### Results for crystals that contain hafnium: formation energies

I computed the formation energies of 14 crystals that contain hafnium at the PBE level with GPAW, and the table below summarizes the values. I derived the mean atomic mass from the chemical formula, not from the calculations. Calculations of this kind cannot tell whether every crystal listed here can be synthesised, and some are known only as computed structures.

```
crystal      structure  mean atomic mass (u)  formation energy (eV/atom)
BaHfAu8Sb4        C2/m                   170                      -0.174
HfSn3Te8          R-3m                   130                      -0.245
Hf5TaC4           P3m1                   112                      -0.677
Hf3W3CN5          P3m1                    97                      -0.700
HfMn6Ge2Sn4     P6/mmm                    87                      -0.167
Hf2TiN3           C2/c                    74                      -1.667
HfTaCo4Si4        Cmmm                    71                      -0.611
ZrHf2SnS8         C2/m                    69                      -1.232
ZrHfS4              Pc                    66                      -1.505
HfNb3Si8          C222                    57                      -0.526
ZrHfO4              Pc                    56                      -3.436
HfTi2C3           C2/m                    52                      -0.872
ZrHfGe2O6       P4/mmm                    51                      -2.072
Zr2HfGeO8         Pmm2                    47                      -2.827
```

I obtain the highest formation energy for HfMn6Ge2Sn4, with -0.167 eV/atom, and the lowest for ZrHfO4, with -3.436 eV/atom. Crystals with a higher mean atomic mass tend to have a higher formation energy as well, although the trend is not without exceptions. This does not hold for Hf2TiN3 and HfNb3Si8. Although the mean atomic mass of Hf2TiN3 is higher (74 u compared with 57 u), its formation energy of -1.667 eV/atom is lower than the -0.526 eV/atom of HfNb3Si8. Although their mean atomic masses are almost equal, at 57 u for HfNb3Si8 and 56 u for ZrHfO4, the formation energy differs clearly: -0.526 eV/atom against -3.436 eV/atom. The mean formation energy is -2.778 eV/atom among the 3 crystals that contain oxygen and -0.761 eV/atom among the others.